Calculated volume per atom, density and maximum atomic spin moment for crystals of three elements

Below you will find 6 crystals of three elements. Their volume per atom, density and maximum atomic spin moment were calculated with PBE+D3(BJ), and GPAW 26.7.0 was the program used. Only the mean atomic mass is not calculated here. It is simply derived from the formula of each crystal.

| crystal | volume per atom (Å³) | density (g/cm³) | mean atomic mass (u) | max. spin moment of an atom (μB) |
|---|---|---|---|---|
| Mn5SbO12 (C2/m) | 11.3 | 4.8 | 32.7 | 2.8 |
| VPBr (P3m1) | 18.8 | 4.8 | 53.9 | 0.9 |
| TaVTe4 (P2/m) | 24.7 | 8.3 | 123.7 | 1.3 |
| TiIrBr6 (C2) | 26.4 | 5.7 | 89.9 | 0.7 |
| Nb3MoS8 (P-6m2) | 18.4 | 4.8 | 52.6 | 0.0 |
| Hf3V2Te10 (P-3m1) | 26.4 | 8.0 | 127.6 | 1.3 |

Here is another way to group the data. Taking only the 3 crystals that contain vanadium, the mean density is 7.0 g/cm³. All the others give 5.1 g/cm³. One trend stands out: when the mean atomic mass is higher, the density is in most cases higher too. Looking closely, Hf3V2Te10 and TaVTe4 do not fit the pattern. The mean atomic mass is 127.6 u for Hf3V2Te10 and 123.7 u for TaVTe4, while the density is 8.0 g/cm³ for Hf3V2Te10 and 8.3 g/cm³ for TaVTe4, so the density of Hf3V2Te10 is lower. Although the atoms of Hf3V2Te10 are heavier than those of TaVTe4, they take up more room (26.4 Å³ against 24.7 Å³ per atom). Density is mean atomic mass over volume per atom, and here the larger volume outweighs the larger mass, so Hf3V2Te10 is less dense.